This table brings together 12 point defects in crystals that contain sulfur and reports their outward shift of the neighbours and gap between filled and empty levels, which we compute with r2SCAN in the unnamed code.

```
crystal      crystal structure                                                defect  mean outward shift of neighbours (Å)  gap between filled and empty levels (eV)
BeS                zinc blende                           S vacancy, cell of 53 atoms                                  -0.1                                       2.4
Mg2Cd3Se4S                Imm2  Se vacancy (next to 3 Cd and 1 Mg), cell of 29 atoms                                  -0.3                                       2.1
ZnS                        R3m      S-on-Zn antisite (site 5 of 5), cell of 30 atoms                                   0.1                                       1.3
Cd6SeS5                   P3m1      Se-on-S antisite (site 5 of 5), cell of 36 atoms                                   0.1                                       1.3
MgS                       P3m1      S-on-Mg antisite (site 7 of 8), cell of 64 atoms                                   0.1                                       1.2
ZrHfSO3                   Pmm2                           S vacancy, cell of 23 atoms                                  -0.2                                       1.0
Au2SnS3                     Cc      S-on-Au antisite (site 1 of 2), cell of 36 atoms                                  -0.6                                       0.5
FeS2                      Pnnm                           S vacancy, cell of 23 atoms                                   0.0                                       0.3
BaS2                      C2/c                          Ba vacancy, cell of 23 atoms                                   0.0                                       0.0
Zn5Be2Se3S4                R3m            Zn vacancy (site 4 of 5), cell of 55 atoms                                  -0.1                                       0.0
MgIn2S4                 spinel                   In-on-Mg antisite, cell of 28 atoms                                   0.0                                       0.0
Hf3Se2S4                     –                   Se vacancy, sheet, cell of 26 atoms                                   0.3                                       0.0
```

The gap between filled and empty levels and the outward shift of the neighbours show no clear relation in this table.